**Calculated volume per atom, band gap and density of crystals that contain caesium**

Calculations with PBE, run in ABINIT, supplied the volume per atom, band gap and density of the 11 crystals that contain caesium collected in the table below. Unlike the other columns, the mean atomic mass needs no calculation of this kind, since it comes straight from the formula.

```
crystal                    volume per atom (Å³)  mean atomic mass (u)  band gap (eV)  density (g/cm³)
CsCaF3 (cubic perovskite)                19.259                 46.00          6.895            3.966
CsRb (P4/mmm)                           103.344                109.19          0.000            1.754
CsRbSn4Br5Cl5 (P1)                       34.901                 79.37          2.895            3.776
Cs6S2ICl (P-6m2)                         54.252                102.39          1.760            3.134
Cs2SnPbCl6 (P4/mmm)                      36.741                 80.44          1.468            3.636
Cs2SnPbBr6 (P4/mmm)                      42.363                107.12          1.101            4.199
CsLuS2 (R-3m)                            28.176                 93.00          2.112            5.481
CsH (CsCl type)                          28.672                 66.96          2.597            3.878
Cs2SnI6 (Fm-3m)                          48.475                127.33          0.219            4.362
Cs2SnPbI6 (P4/mmm)                       51.377                135.31          0.872            4.373
Cs2SnH6O6 (R-3)                          13.685                 32.44          3.541            3.936
```

Of all the crystals listed, CsCaF3 has the largest band gap, namely 6.895 eV, and CsRb the smallest, namely 0.000 eV. Broadly speaking, a larger band gap goes hand in hand with a lower mean atomic mass in this table. The trend does not always hold. Cs2SnPbI6 has a larger band gap than CsRb (0.872 eV against 0.000 eV), yet its mean atomic mass is higher: 135.31 u compared with 109.19 u. The series Cs2SnPbCl6 1.468 eV, Cs2SnPbBr6 1.101 eV, Cs2SnPbI6 0.872 eV shows how the band gap decreases step by step as one element is swapped for its heavier group neighbours.